Here are 9 arsenic-doped crystals, with their change in volume per atom and distance to the site's neighbours as calculated with PET-MAD-S 1.6 using UPET.

| crystal | crystal structure | defect | change in volume (%) | mean distance to neighbours (Å) |
|---|---|---|---|---|
| Si7Sn | Pmm2 | As-doped, cell of 32 atoms | −1.586 | 2.445 |
| BaCu2Se2 | I4/mmm | As-doped, cell of 25 atoms | 0.003 | 2.397 |
| SiGeSn | P3m1 | As-doped, cell of 24 atoms | 0.287 | 2.623 |
| Ta5Si3 | I4/mcm | As-doped, cell of 32 atoms | 0.360 | 2.615 |
| ZrCuSi2 | P4/nmm | As-doped, −1% biaxial strain in the (001) plane, cell of 32 atoms | 0.418 | 2.455 |
| TiSi2 | Fddd | As-doped, cell of 36 atoms | 0.538 | 2.691 |
| SiGe5 | I-4m2 | As-doped, cell of 30 atoms | 1.034 | 2.513 |
| SrSi2 | P4_132 | As-doped, cell of 24 atoms | 1.196 | 2.520 |
| WN | WC type | As-doped, cell of 36 atoms | 1.382 | 2.398 |

As-doped WN tops the list for change in volume per atom with 1.382 %, while As-doped Si7Sn comes last with −1.586 %. In this table, distance to the site's neighbours and change in volume per atom show no clear relation to each other. With a distance to the site's neighbours of 2.445 Å against 2.455 Å, As-doped Si7Sn and As-doped ZrCuSi2 are close in that respect. Their changes in volume per atom are not, at −1.586 % and 0.418 %.